The band gaps of the 8 crystals of four elements in the following table are calculated values, obtained with PBEsol as implemented in SIESTA. The crystal structures used here had been relaxed beforehand with rev-vdW-DF2. The mean atomic mass needs no calculation of the crystal and is obtained from the formula alone.

\begin{tabular}{lrrr}
\hline
crystal & structure & mean atomic mass (u) & band gap (eV) \\
\hline
BeSnTeC & R3m & 66.83 & 0.00 \\
TaRuPb2O6 & Pmm2 & 79.24 & 0.00 \\
ReSnSe2S2 & P2/m & 87.83 & 0.00 \\
ScGe2SbTe5 & P3m1 & 105.55 & 0.39 \\
YGe2SbTe5 & P3m1 & 110.44 & 0.48 \\
LaGe2SbTe5 & P3m1 & 115.99 & 0.58 \\
Lu2MnGeTe5 & P3m1 & 123.95 & 0.23 \\
LuTlPI & R3m & 134.31 & 1.55 \\
\hline
\end{tabular}

In the series ScGe2SbTe5 0.39 eV, YGe2SbTe5 0.48 eV, LaGe2SbTe5 0.58 eV, each step down the group brings an increase in the band gap. In general, a larger band gap goes along with a higher mean atomic mass in this set. YGe2SbTe5 and Lu2MnGeTe5 go against this: YGe2SbTe5 has the larger band gap of the two (0.48 eV against 0.23 eV), yet its mean atomic mass is lower (110.44 u against 123.95 u).